### Shear modulus and bulk modulus of crystals of space group Cm that contain germanium

For 12 crystals of space group Cm that contain germanium, the shear modulus and bulk modulus were calculated with PET-OMat-S, using UPET. The values are given in the table below.

```
crystal      shear modulus (GPa)  bulk modulus (GPa)
VW3Si7Ge                     149              196.45
GePb6C5                       42               68.82
HfGeSn2N4                     44               83.12
Si4Ge3Pb2C3                   23               45.50
Ge2SnTe2Se                    16               29.33
Si6GeSn2C3                    46               87.50
Ta2MoSi5Ge                   130              176.83
Pd6Pt2SiGe7                   46              129.46
GeSn6C5                       64               94.44
SiGe6C3                       76              112.59
SiGe                          53               72.20
Si7Ge4Sn3                     42               62.17
```

A higher bulk modulus tends to go with a higher shear modulus in this table. This does not hold for Pd6Pt2SiGe7 and GeSn6C5. The bulk modulus of Pd6Pt2SiGe7 is higher (129.46 GPa against 94.44 GPa), but its shear modulus is lower (46 GPa against 64 GPa). In this set, the bulk modulus is highest for VW3Si7Ge and lowest for Ge2SnTe2Se, with values of 196.45 GPa and 29.33 GPa.